# Computed Young's modulus, minimum optical phonon frequency and elastic constant C44 across crystals of space group P3m1

Here you will find 17 crystals of space group P3m1 together with their Young's modulus, minimum optical phonon frequency and elastic constant C44. Every value comes from a PET-OMAD-S calculation run in UPET.

| crystal | Young's modulus (GPa) | min. optical phonon at Γ (cm⁻¹) | C44 (GPa) |
|---|---|---|---|
| AlGa5Bi6 | 46 | 19 | 15.0 |
| Mg2Cd4Te3Se3 | 35 | 19 | 11.3 |
| Mg4TeSe2S | 31 | 26 | 8.6 |
| Ga2InBiSb2 | 54 | 30 | 18.6 |
| Ga2In2Sb3P | 63 | 32 | 21.4 |
| Ga2InBiAs2 | 61 | 32 | 21.7 |
| In3SbAsP | 59 | 33 | 20.1 |
| Ga2InBiP2 | 65 | 34 | 22.7 |
| Si4Ge3Pb2C3 | 123 | 35 | 41.1 |
| GePb2C | 46 | 38 | 19.3 |
| Sc3GaIn4N8 | 136 | 40 | 47.1 |
| ZnSiSb2 | 52 | 42 | 21.6 |
| GaAlAs2 | 91 | 56 | 29.5 |
| Zr3Hf2VN6 | 341 | 68 | 111.9 |
| InB2SbP2 | 124 | 74 | 45.5 |
| Nb2MoCN2 | 176 | 84 | 39.4 |
| MgAl2GeC | 53 | 170 | 56.0 |

On the whole, Young's modulus and elastic constant C44 rise together here: a higher Young's modulus usually comes with a higher elastic constant C44. The trend does not hold for Ga2InBiP2 and MgAl2GeC. Ga2InBiP2 has a higher Young's modulus than MgAl2GeC (65 GPa and 53 GPa). Its elastic constant C44 of 22.7 GPa is still lower than the 56.0 GPa of MgAl2GeC. In the series Ga2InBiP2 65 GPa, Ga2InBiAs2 61 GPa, Ga2InBiSb2 54 GPa, only one element changes, moving down its group, and the Young's modulus falls at each step.